What the table holds is the distance to the site's neighbours and change in volume per atom of 6 point defects in crystals that contain cobalt, and every value comes from a PBEsol calculation run in SIESTA.

```
crystal    crystal structure                                                             defect  mean distance to neighbours (Å)  change in volume (%)
CoNi4Si10               Immm                                                              5% In                           2.6336                 2.359
CoSi               CsCl type                                                           12.5% Zn                           2.4866                 3.611
NbCo4Mo                F-43m                                                             25% Fe                           2.3305                 1.221
VCoSi                  I-4m2  Nb-doped, −1% biaxial strain in the (001) plane, cell of 24 atoms                           2.3689                 0.980
CoAgAs4                 R-3m                                                             25% Ge                           2.7450                -1.183
FeCo               CsCl type                                                             25% Ru                           2.4700                 5.058
```

Of all the crystals here, CoAgAs4 with 25% Ge gives the largest distance to the site's neighbours, 2.7450 Å, and NbCo4Mo with 25% Fe the smallest distance to the site's neighbours, 2.3305 Å. There is no obvious connection in this table between the distance to the site's neighbours of a crystal and its change in volume per atom.